**Data set: mean nearest-neighbour distance, Young's modulus, bulk modulus and minimum optical phonon frequency of crystals of space group C2/m**

Each row holds one of 17 crystals of space group C2/m, with its mean nearest-neighbour distance, Young's modulus, bulk modulus and minimum optical phonon frequency as calculated by SevenNet-l3i5+D3(BJ) in SevenNet 0.13.0.

```json
[
  {"crystal": "Y6ScInN8", "mean nearest-neighbour distance (Å)": 2.3805, "Young's modulus (GPa)": 254.3, "bulk modulus (GPa)": 168.6, "min. optical phonon at Γ (cm⁻¹)": 97.78},
  {"crystal": "Cr2CuAgO4", "mean nearest-neighbour distance (Å)": 1.9552, "Young's modulus (GPa)": 99.2, "bulk modulus (GPa)": 138.8, "min. optical phonon at Γ (cm⁻¹)": 74.29},
  {"crystal": "PtSn2Se2S4", "mean nearest-neighbour distance (Å)": 2.5122, "Young's modulus (GPa)": 53.7, "bulk modulus (GPa)": 37.8, "min. optical phonon at Γ (cm⁻¹)": 49.18},
  {"crystal": "Li2YBiS4", "mean nearest-neighbour distance (Å)": 2.6786, "Young's modulus (GPa)": 68.8, "bulk modulus (GPa)": 51.2, "min. optical phonon at Γ (cm⁻¹)": 65.53},
  {"crystal": "Y6TaNbO14", "mean nearest-neighbour distance (Å)": 2.1037, "Young's modulus (GPa)": 216.2, "bulk modulus (GPa)": 166.2, "min. optical phonon at Γ (cm⁻¹)": -77.55},
  {"crystal": "Sb4Te3Se3", "mean nearest-neighbour distance (Å)": 2.8851, "Young's modulus (GPa)": 42.2, "bulk modulus (GPa)": 34.2, "min. optical phonon at Γ (cm⁻¹)": 42.19},
  {"crystal": "MgHfTiO5", "mean nearest-neighbour distance (Å)": 1.9470, "Young's modulus (GPa)": 165.9, "bulk modulus (GPa)": 155.9, "min. optical phonon at Γ (cm⁻¹)": 83.68},
  {"crystal": "Zr2Hf3S10", "mean nearest-neighbour distance (Å)": 2.5429, "Young's modulus (GPa)": 69.0, "bulk modulus (GPa)": 44.4, "min. optical phonon at Γ (cm⁻¹)": 38.11},
  {"crystal": "ZrHf2S6", "mean nearest-neighbour distance (Å)": 2.5397, "Young's modulus (GPa)": 69.3, "bulk modulus (GPa)": 44.5, "min. optical phonon at Γ (cm⁻¹)": 52.97},
  {"crystal": "ZrSn3S8", "mean nearest-neighbour distance (Å)": 2.5723, "Young's modulus (GPa)": 55.0, "bulk modulus (GPa)": 39.4, "min. optical phonon at Γ (cm⁻¹)": 42.61},
  {"crystal": "Na2HfZnO4", "mean nearest-neighbour distance (Å)": 2.1725, "Young's modulus (GPa)": 143.2, "bulk modulus (GPa)": 111.8, "min. optical phonon at Γ (cm⁻¹)": 103.40},
  {"crystal": "Mg2In2O5", "mean nearest-neighbour distance (Å)": 2.0820, "Young's modulus (GPa)": 154.2, "bulk modulus (GPa)": 120.5, "min. optical phonon at Γ (cm⁻¹)": 76.07},
  {"crystal": "Sb2Te2Se", "mean nearest-neighbour distance (Å)": 2.9325, "Young's modulus (GPa)": 39.9, "bulk modulus (GPa)": 31.8, "min. optical phonon at Γ (cm⁻¹)": 31.50},
  {"crystal": "AlInCu2O4", "mean nearest-neighbour distance (Å)": 1.8984, "Young's modulus (GPa)": 140.7, "bulk modulus (GPa)": 156.9, "min. optical phonon at Γ (cm⁻¹)": 103.48},
  {"crystal": "Sc4GeO8", "mean nearest-neighbour distance (Å)": 1.9799, "Young's modulus (GPa)": 134.3, "bulk modulus (GPa)": 124.2, "min. optical phonon at Γ (cm⁻¹)": 94.70},
  {"crystal": "MgGeO3", "mean nearest-neighbour distance (Å)": 1.8735, "Young's modulus (GPa)": 92.0, "bulk modulus (GPa)": 136.4, "min. optical phonon at Γ (cm⁻¹)": 132.64},
  {"crystal": "WMoTeSe3", "mean nearest-neighbour distance (Å)": 2.5649, "Young's modulus (GPa)": 54.3, "bulk modulus (GPa)": 51.0, "min. optical phonon at Γ (cm⁻¹)": 16.63}
]
```

- The table's highest minimum optical phonon frequency belongs to MgGeO3 (132.64 cm⁻¹), its lowest to Y6TaNbO14 (-77.55 cm⁻¹).
- Crystals with a higher minimum optical phonon frequency mostly have a smaller mean nearest-neighbour distance.
- Li2YBiS4 and Y6TaNbO14 run against this tendency: Li2YBiS4 has the higher minimum optical phonon frequency (65.53 cm⁻¹ against -77.55 cm⁻¹), yet its mean nearest-neighbour distance is larger (2.6786 Å against 2.1037 Å).
- The 3 crystals that contain magnesium have a mean minimum optical phonon frequency of 97.46 cm⁻¹. The others average 52.49 cm⁻¹.

Read each negative frequency in the table as an imaginary one. It indicates that the structure is not stable in this form. Calculations of this kind cannot tell whether every crystal here can be made. Some of them exist only on paper.